# Crystals of space group C2/m, with calculated band gaps

The table below gives band gaps for 11 crystals of space group C2/m, calculated with GLLB-SC using GPAW 26.7.0. The atomic positions and cell shapes were taken from a prior relaxation with r2SCAN. The mean atomic mass is included for reference. It follows from the formula and involves no calculation of the crystal.

```
crystal,band gap (eV),mean atomic mass (u)
YSc2N3,1.3,37
SiGe3,0.7,61
Si3Ge,0.9,39
Mg5ZnS6,3.4,32
Na3In2CoO6,3.1,38
Mg2ZnCdSe4,1.4,68
In2O3,2.8,56
Ag2CO3,1.6,46
Y2Ti2O7,6.4,35
Si3GeO8,6.6,24
Y2C3N6,4.9,27
```

Of the crystals listed, Si3GeO8 has the largest band gap (6.6 eV) and SiGe3 the smallest (0.7 eV). As a rule, the band gap is smaller where the mean atomic mass is higher. This is a tendency, not a strict law.

In2O3 and YSc2N3 are an example where the tendency fails: the mean atomic mass of In2O3 is higher (56 u against 37 u), and still its band gap, 2.8 eV, is larger than the 1.3 eV found for YSc2N3. The 5 crystals that contain oxygen have a mean band gap of 4.1 eV. The others have a mean of 2.1 eV.